The table below lists the electron affinity and band gap of 13 films with (111) faces, calculated with PBEsol in GPAW.

| crystal | crystal structure | film | electron affinity (eV) | band gap (eV) |
|---|---|---|---|---|
| LaB6(111) | Pm-3m | 4.8 Å | 3.9 | 0.2 |
| Ge4F(111) | – | 13 Å, H-capped, F at the surface | 6.9 | 0.2 |
| Sn(111) | diamond | 7.5 Å, H-capped | 4.4 | 0.3 |
| Ge(111) | diamond | 9.9 Å, H-capped | 4.0 | 0.4 |
| Na4Ag2S3(111) | – | 11 Å, Ag at the surface | 4.7 | 0.7 |
| Si(111) | diamond | 6.3 Å, H-capped | 3.6 | 1.3 |
| Cs2GeCl6(111) | Fm-3m | 17.7 Å | 4.3 | 2.2 |
| C(111) | diamond | 18.5 Å, H-capped | 0.8 | 2.6 |
| Cs2TeCl6(111) | Fm-3m | 6.0 Å | 3.3 | 2.7 |
| CaICl(111) | – | 8 Å, I at the surface | 2.9 | 4.2 |
| SrCl2(111) | fluorite | 8.0 Å | 2.0 | 5.3 |
| Sr3Cl2F4(111) | – | 10 Å, Cl at the surface | 3.3 | 5.3 |
| CaF2(111) | fluorite | 6.2 Å | 1.4 | 6.7 |

Crystals with a larger band gap mostly have a smaller electron affinity. Compare Na4Ag2S3(111) and LaB6(111): the band gap is larger for Na4Ag2S3(111) (0.7 eV, against 0.2 eV), but the electron affinity is larger (4.7 eV, against 3.9 eV). For the 3 crystals that contain germanium, the average electron affinity is 5.1 eV. For all the others it is 3.0 eV.